### Mean nearest-neighbour distance and surface energy in films with (010) faces that contain tungsten

None of the numbers in this table were measured. They are the mean nearest-neighbour distance and surface energy of 10 films with (010) faces that contain tungsten, computed with SevenNet-0 in SevenNet.

```json
[
  {"crystal": "W2MoSi5Ge(010)", "crystal structure": "Cm", "film": "6.8 Å", "mean nearest-neighbour distance (Å)": 2.55, "surface energy (J/m²)": 1.20},
  {"crystal": "TiTaW2(010)", "crystal structure": "Cmm2", "film": "9.0 Å", "mean nearest-neighbour distance (Å)": 2.69, "surface energy (J/m²)": 2.57},
  {"crystal": "WMo(010)", "crystal structure": "Cmmm", "film": "6.7 Å", "mean nearest-neighbour distance (Å)": 2.71, "surface energy (J/m²)": 3.53},
  {"crystal": "WMo3(010)", "crystal structure": "Cmmm", "film": "8.9 Å", "mean nearest-neighbour distance (Å)": 2.61, "surface energy (J/m²)": 2.70},
  {"crystal": "TaW(010)", "crystal structure": "Cmmm", "film": "11.6 Å", "mean nearest-neighbour distance (Å)": 2.74, "surface energy (J/m²)": 2.59},
  {"crystal": "WMoSi4(010)", "crystal structure": "Cmmm", "film": "15.8 Å", "mean nearest-neighbour distance (Å)": 2.58, "surface energy (J/m²)": 1.16},
  {"crystal": "VW(010)", "crystal structure": "Cmmm", "film": "11.0 Å", "mean nearest-neighbour distance (Å)": 2.63, "surface energy (J/m²)": 3.73},
  {"crystal": "W2Si3Ge(010)", "crystal structure": "Amm2", "film": "4.6 Å", "mean nearest-neighbour distance (Å)": 2.52, "surface energy (J/m²)": 1.14},
  {"crystal": "WMoSi3Ge(010)", "crystal structure": "Amm2", "film": "6.9 Å", "mean nearest-neighbour distance (Å)": 2.56, "surface energy (J/m²)": 1.09},
  {"crystal": "TaWSi4(010)", "crystal structure": "Cmmm", "film": "12.0 Å", "mean nearest-neighbour distance (Å)": 2.59, "surface energy (J/m²)": 1.19}
]
```

- The mean nearest-neighbour distance ranges from 2.52 Å for W2Si3Ge(010) up to 2.74 Å for TaW(010).
- There is a general tendency in the table for a larger mean nearest-neighbour distance to go along with a higher surface energy.
- Compare TaW(010) and VW(010): the mean nearest-neighbour distance is larger for TaW(010) (2.74 Å, against 2.63 Å), while the surface energy is lower (2.59 J/m², against 3.73 J/m²).